The bulk modulus, Poisson's ratio and elastic constant C11 of 13 crystals of space group P-6m2 were computed at the PET-MAD-S 1.6 level with UPET. The table below gives the results.

```
crystal     bulk modulus (GPa)  Poisson's ratio  C11 (GPa)
RbSr2AsI2                   22             0.31      31.95
W2SiC                      278             0.28     430.57
HfMo2N3                    289             0.26     430.05
MgCuSe2                     60             0.39      80.54
Na6BiAs                     20             0.29      38.12
NaSr2AsI2                   26             0.34      44.71
Ta2WCN2                    277             0.23     513.62
InPd2Sb                    101             0.42     111.93
MgZnGeSb2                   39             0.40      70.28
HfNb3N4                    248             0.20     497.94
KSr2AsI2                    23             0.29      35.81
W2MoN3                     320             0.33     503.53
Zr3HfNb4N8                 243             0.21     486.47
```

Where the bulk modulus was higher, the elastic constant C11 was usually higher too. HfMo2N3 (bulk modulus 289 GPa, elastic constant C11 430.05 GPa) and HfNb3N4 (bulk modulus 248 GPa, elastic constant C11 497.94 GPa) did not fit: the crystal with the higher bulk modulus had the lower elastic constant C11. The series NaSr2AsI2 44.71 GPa, KSr2AsI2 35.81 GPa, RbSr2AsI2 31.95 GPa differed in one element only, taken down a group, and the elastic constant C11 dropped at each step. Of all entries, Ta2WCN2 gave the highest elastic constant C11 (513.62 GPa) and RbSr2AsI2 the lowest (31.95 GPa).